The table below lists the formation energy, Poisson's ratio, elastic constant C44 and band gap of 6 crystals that contain indium, as calculated with HSE06 in VASP 6.6.1.

| crystal | formation energy (eV/atom) | Poisson's ratio | C44 (GPa) | band gap (eV) |
|---|---|---|---|---|
| MgZrInIr (F-43m) | -0.644 | 0.32 | 102 | 1.131 |
| In2CdSiAs4 (I-42m) | -0.287 | 0.27 | 44 | 0.990 |
| InCdPS (R3m) | -0.525 | 0.32 | 23 | 1.604 |
| Mg2InAgSe4 (I-42m) | -0.986 | 0.35 | 23 | 2.230 |
| ScInS2 (R-3m) | -1.441 | 0.27 | 22 | 0.831 |
| Ca2InAgSe4 (I-42m) | -1.228 | 0.41 | 8 | 2.321 |

For most entries, a larger band gap is accompanied by a higher Poisson's ratio.